# Exercise: comparing mean nearest-neighbour distance and surface energy across films with (001) faces

Here we look at 14 films with (001) faces. Their mean nearest-neighbour distance and surface energy were calculated with PET-MAD-S 1.6, using UPET 0.3.1, and are collected in the table.

\begin{tabular}{lrrrr}
\hline
crystal & crystal structure & film & mean nearest-neighbour distance (Å) & surface energy (J/m²) \\
\hline
Mo(001) & bcc & 7.8 Å & 2.644 & 3.4 \\
IrMo(001) & Pmma & 9.7 Å & 2.672 & 2.7 \\
Rh(001) & fcc & 20.9 Å & 2.665 & 2.6 \\
SiO2(001) & P4\_12\_12 & 6.8 Å & 1.575 & 2.2 \\
Pd(001) & fcc & 5.8 Å & 2.741 & 1.8 \\
NbC(001) & rock salt & 6.7 Å & 2.175 & 1.5 \\
BaSiN2(001) & Cmce & 7.7 Å & 1.931 & 1.5 \\
ZrGe2(001) & Cmcm & 5.7 Å & 2.616 & 1.4 \\
PdPtSiGe(001) & P2\_1/m & 18.2 Å & 2.445 & 1.0 \\
ScSb(001) & rock salt & 5.9 Å & 2.915 & 0.6 \\
CrPbO4(001) & P2\_1/c & 3.5 Å & 1.774 & 0.3 \\
LiCl(001) & rock salt & 12.7 Å & 2.497 & 0.2 \\
PbS(001) & rock salt & 6.0 Å & 2.663 & 0.1 \\
WPbS4(001) & I4\_1/a & 7.8 Å & 2.303 & 0.1 \\
\hline
\end{tabular}

The mean nearest-neighbour distance does not follow the surface energy in any clear way for these crystals. A mean surface energy of 0.2 J/m² is found for the 3 crystals that contain lead, and one of 1.7 J/m² for the rest.